For 8 crystals of space group Cm, the densities of states near the Fermi level were obtained from PBEsol calculations carried out in VASP 6.6.1, and the results are compiled below. The geometries used here were obtained from an earlier relaxation with PBE. Unlike the other quantities, the mean atomic mass is fixed by the chemical formula and requires no calculation.

| crystal | mean atomic mass (u) | DOS within 0.2 eV of the Fermi level (states/eV per atom) |
|---|---|---|
| SiSnPb | 118.0 | 0.14 |
| TaNb3As2P2 | 83.9 | 0.17 |
| W2MoSi5Ge | 75.2 | 0.11 |
| Si5Sn2Pb | 73.1 | 0.08 |
| VW2Si5Ge | 70.2 | 0.33 |
| Si3GeSn2 | 65.7 | 0.10 |
| TaSi3Ge2C2 | 54.3 | 0.19 |
| Si6GeC | 31.6 | 0.04 |

The highest density of states near the Fermi level is found for VW2Si5Ge (0.33 states/eV per atom), the lowest for Si6GeC (0.04 states/eV per atom). A clear connection between density of states near the Fermi level and mean atomic mass cannot be established from these data.